I used VASP with optB86b-vdW to calculate the net spin moments per atom of 12 crystals of two elements. The table collects the results. The crystal structures come from an earlier relaxation with PBEsol. No calculation was needed for the mean atomic mass, since the formula fixes it.

| crystal | net moment per atom (μB) | mean atomic mass (u) |
|---|---|---|
| Co4Pd (C2/m) | 1.4 | 68.43 |
| VPb2 (P6_222) | 0.4 | 155.11 |
| Ta6Fe7 (R-3m) | 0.6 | 113.59 |
| FeSn (P6/mmm) | 0.8 | 87.28 |
| Co3B (Pnma) | 0.8 | 46.90 |
| MoO2 (rutile) | 0.6 | 42.65 |
| Fe3Sn (P6_3/mmc) | 1.6 | 71.56 |
| Mn3Fe4 (R-3m) | 1.6 | 55.46 |
| Fe2O3 (R-3c) | 0.4 | 31.94 |
| Co4Ru (C2/m) | 0.9 | 67.36 |
| NiCu (WC type) | 0.0 | 61.12 |
| Cr2O3 (R-3c) | 1.2 | 30.40 |

In these data the net spin moment per atom shows no clear dependence on the mean atomic mass.